Table of mean nearest-neighbour distance and Fermi velocity for crystals that contain hafnium

The following table covers 6 crystals that contain hafnium and gives their mean nearest-neighbour distance and Fermi velocity as calculated with r2SCAN in the unnamed plane-wave code.

```
crystal,mean nearest-neighbour distance (Å),mean Fermi velocity (×10⁵ m/s)
HfTa (P-3m1),3.03,3.15
Hf2Ni (antifluorite),2.68,2.49
HfTiAsC (P4/mmm),2.40,5.68
HfAlNi2 (Heusler),2.62,3.95
HfTaCu2 (P-6m2),2.79,3.05
HfAlCoRh (P4mm),2.62,3.75
```

A higher Fermi velocity usually goes with a smaller mean nearest-neighbour distance in this set. One exception is HfTa compared with Hf2Ni. Its Fermi velocity is higher (3.15 ×10⁵ m/s against 2.49 ×10⁵ m/s), while its mean nearest-neighbour distance is larger (3.03 Å against 2.68 Å). At 3.03 Å, the mean nearest-neighbour distance of HfTa is the largest in the set. HfTiAsC has the smallest, 2.40 Å.